# Crystals of two elements: computed density, Debye temperature and shear modulus

Using MACE with MACE-MPA-0, the density, Debye temperature and shear modulus were calculated for 9 crystals of two elements, and the table below gives the values. Unlike the other columns, the mean atomic mass is not calculated but follows directly from the formula.

| crystal | structure | mean atomic mass (u) | density (g/cm³) | elastic Debye temperature (K) | shear modulus (GPa) |
|---|---|---|---|---|---|
| TaMo | CsCl type | 138.45 | 13.617 | 311.8 | 77 |
| Cu3Ir | Pmm2 | 95.71 | 12.481 | 302.3 | 55 |
| HgO | P3_121 | 108.29 | 9.952 | 149.0 | 14 |
| NiMo | P4/mmm | 77.32 | 9.581 | 403.8 | 79 |
| InFe5 | Cmmm | 65.67 | 8.195 | 401.3 | 67 |
| TaTe4 | P4/mcc | 138.27 | 7.711 | 189.3 | 24 |
| PdS | rock salt | 69.24 | 7.082 | 258.1 | 27 |
| SiC7 | P-43m | 14.02 | 3.408 | 1350.4 | 207 |
| Si2C | I-4m2 | 22.73 | 2.897 | 703.6 | 72 |

- The shear modulus spans from 14 GPa for HgO up to 207 GPa for SiC7.
- Where the shear modulus is higher, the Debye temperature is mostly higher too.
- An exception to the tendency is found in TaMo and InFe5, where the shear modulus is higher for TaMo (77 GPa versus 67 GPa) while the Debye temperature of TaMo is lower (311.8 K versus 401.3 K).